Computed density, formation energy, band gap and mean nearest-neighbour distance for crystals of four elements

Using Quantum ESPRESSO 7.5 at the PBE level, we calculated the density, formation energy, band gap and mean nearest-neighbour distance of 8 crystals of four elements. The table summarizes the results.

```json
[
  {"crystal": "RbAuC2N2 (R-3)", "density (g/cm³)": 3.4, "formation energy (eV/atom)": -0.13, "band gap (eV)": 3.4, "mean nearest-neighbour distance (Å)": 1.6230},
  {"crystal": "SrHf2PbO6 (P4/mmm)", "density (g/cm³)": 8.6, "formation energy (eV/atom)": -2.94, "band gap (eV)": 3.1, "mean nearest-neighbour distance (Å)": 2.2458},
  {"crystal": "LiZr2AlO6 (Pmm2)", "density (g/cm³)": 3.9, "formation energy (eV/atom)": -2.79, "band gap (eV)": 2.3, "mean nearest-neighbour distance (Å)": 1.9838},
  {"crystal": "TiZnSeC (Pmm2)", "density (g/cm³)": 4.8, "formation energy (eV/atom)": -0.19, "band gap (eV)": 0.0, "mean nearest-neighbour distance (Å)": 2.1344},
  {"crystal": "Li2TiMoO6 (P4/mmm)", "density (g/cm³)": 3.7, "formation energy (eV/atom)": -2.24, "band gap (eV)": 0.0, "mean nearest-neighbour distance (Å)": 1.9902},
  {"crystal": "CaFeCoBi2 (I-4m2)", "density (g/cm³)": 8.3, "formation energy (eV/atom)": 0.04, "band gap (eV)": 0.0, "mean nearest-neighbour distance (Å)": 2.8312},
  {"crystal": "Bi4SbBrO4 (C2/m)", "density (g/cm³)": 8.8, "formation energy (eV/atom)": -0.84, "band gap (eV)": 0.0, "mean nearest-neighbour distance (Å)": 2.5185},
  {"crystal": "Hf2InCuO6 (P4/mmm)", "density (g/cm³)": 7.8, "formation energy (eV/atom)": -2.02, "band gap (eV)": 0.0, "mean nearest-neighbour distance (Å)": 2.1916}
]
```

A larger mean nearest-neighbour distance mostly goes with a higher density. Li2TiMoO6 departs from this trend: its mean nearest-neighbour distance of 1.9902 Å exceeds the 1.9838 Å of LiZr2AlO6, yet its density of 3.7 g/cm³ is lower than the 3.9 g/cm³ of LiZr2AlO6. The mean nearest-neighbour distance spans from 1.6230 Å for RbAuC2N2 to 2.8312 Å for CaFeCoBi2. The band gaps given here, computed with PBE, are expected to lie below measured values.